Band gaps for a set of crystals that contain oxygen

We calculated the band gaps for 15 crystals that contain oxygen and collected the results in the table below. The method was PBEsol, and the program was Quantum ESPRESSO 7.5. We did not relax the structures in this step. They had already been relaxed with PBE. Unlike the other columns, the mean atomic mass needed no calculation. We worked it out from the formula.

| crystal | mean atomic mass (u) | band gap (eV) |
|---|---|---|
| Ba2SnPbO6 (P4/mmm) | 70 | 0.00 |
| Ba2LaTaO6 (P4/mmm) | 69 | 0.00 |
| Ba2LaIrO6 (R-3) | 70 | 0.00 |
| WO2 (P2_1/c) | 72 | 0.00 |
| GaInO3 (C2/m) | 47 | 1.18 |
| ZrGeO4 (Cmmm) | 38 | 1.23 |
| NbBiO4 (Cmmm) | 61 | 1.46 |
| TaNb3N4O4 (Cm) | 48 | 1.70 |
| TiO2 (P4_2/mnm) | 27 | 1.81 |
| AlInO3 (C2/m) | 38 | 2.23 |
| ZrHfTi2O8 (P1) | 41 | 2.56 |
| ZrHfTi2O8 (I-4m2) | 41 | 3.41 |
| SiGeO4 (P3) | 27 | 3.60 |
| SiGeN2O (Cc) | 29 | 3.61 |
| AlPO4 (P3_121) | 20 | 5.54 |

Averaged over the 3 crystals that contain barium, the band gap was 0.00 eV. Averaged over the others, it was 2.36 eV. Next we compared the mean atomic mass with the band gap. Crystals with a higher mean atomic mass mostly had a smaller band gap, though not in every case. Not all crystals followed this. Compared with TiO2, ZrHfTi2O8 (I-4m2) had a higher mean atomic mass, 41 u against 27 u, and still a larger band gap, 3.41 eV against 1.81 eV.